### Volume per atom, transverse speed of sound and Young's modulus of crystals of space group P2/m that contain nickel

For 8 crystals of space group P2/m that contain nickel, the table gives the volume per atom, transverse speed of sound and Young's modulus as calculated with SevenNet-0 in SevenNet 0.13.0.

```
crystal   volume per atom (Å³)  transverse speed of sound (km/s)  Young's modulus (GPa)
Fe2NiPt3                  13.7                             1.831                    139
FeNiPtIr                  13.3                             1.887                    156
Ni2PdPt                   13.5                             2.201                    170
Fe4Ni5Pt                  11.7                             2.222                    137
MnFeNiPt                  12.1                             2.294                    177
CoNi2Pt                   12.3                             2.331                    187
FeCo3Ni4                  10.9                             2.558                    157
Co3Ni4Cu                  11.0                             2.678                    173
```

- In most cases, a larger volume per atom goes together with a lower transverse speed of sound.
- One departure is seen for CoNi2Pt, whose volume per atom of 12.3 Å³ is larger than the 11.7 Å³ of Fe4Ni5Pt, while its transverse speed of sound of 2.331 km/s is higher than the 2.222 km/s of Fe4Ni5Pt.
- Of all crystals in the table, Fe2NiPt3 has the largest volume per atom (13.7 Å³) and FeCo3Ni4 the smallest (10.9 Å³).
- For the 3 crystals that contain cobalt, the mean volume per atom is 11.4 Å³. For all others it is 12.9 Å³.